Gap between filled and empty levels and maximum atomic spin moment for point defects in crystals that contain oxygen

This section collects gap between filled and empty levels and maximum atomic spin moment for 19 point defects in crystals that contain oxygen. All values are my own HSE06@PBE results from GPAW. The crystal structures were relaxed beforehand with PBE.

| crystal | crystal structure | defect | gap between filled and empty levels (eV) | max. spin moment of an atom (μB) |
|---|---|---|---|---|
| Ta2O5 | Cmmm | 10% N | 2.4 | 0.25 |
| LiNbO3 | R-3 | Pb-doped, cell of 40 atoms | 0.9 | 0.35 |
| Al2P3H3O9 | P6_3/m | Cl-doped, cell of 34 atoms | 2.4 | 0.25 |
| Ta3NbO10 | Cm | 5% N | 2.2 | 0.25 |
| Al2O3 | R-3 | 6.25% Ge | 1.2 | 0.29 |
| BaLaGaO4 | P2_12_12_1 | Ge-doped, cell of 28 atoms | 1.2 | 0.15 |
| Si2N2O | Cmc2_1 | N vacancy, cell of 29 atoms | 1.7 | 0.18 |
| CaCdH4O4 | – | H vacancy (site 1 of 2), sheet, cell of 19 atoms | 2.3 | 0.45 |
| Y2O3 | R-3c | H interstitial, cell of 31 atoms | 2.6 | 0.17 |
| WMoPb2O8 | I-4 | Ga-doped, cell of 24 atoms | 1.5 | 0.33 |
| SiGeO4 | C222_1 | P-doped, cell of 24 atoms | 2.7 | 0.32 |
| Si3GeO8 | C2 | 12.5% N | 3.1 | 0.30 |
| GaBO3 | R-3c | 4.17% N | 3.5 | 0.29 |
| SiO2 | rutile | N-doped, +1% biaxial strain in the (001) plane, cell of 24 atoms | 2.7 | 0.29 |
| TaNbO5 | Pmc2_1 | 10% N | 1.5 | 0.28 |
| LaYTa2O8 | P2 | 6.25% Cl | 1.7 | 0.55 |
| ZrO2 | P4_2/nmc | 12.5% N | 2.1 | 0.27 |
| Ba2I2O | Ibam | 12.5% Te | 1.3 | 0.29 |
| ZnAl2O4 | spinel | H interstitial, cell of 29 atoms | 2.0 | 0.20 |

I find the largest value of maximum atomic spin moment for LaYTa2O8 with 6.25% Cl, 0.55 μB, and the smallest for Ge-doped BaLaGaO4, 0.15 μB. Sorting by maximum atomic spin moment does not bring the gap between filled and empty levels into any clear order.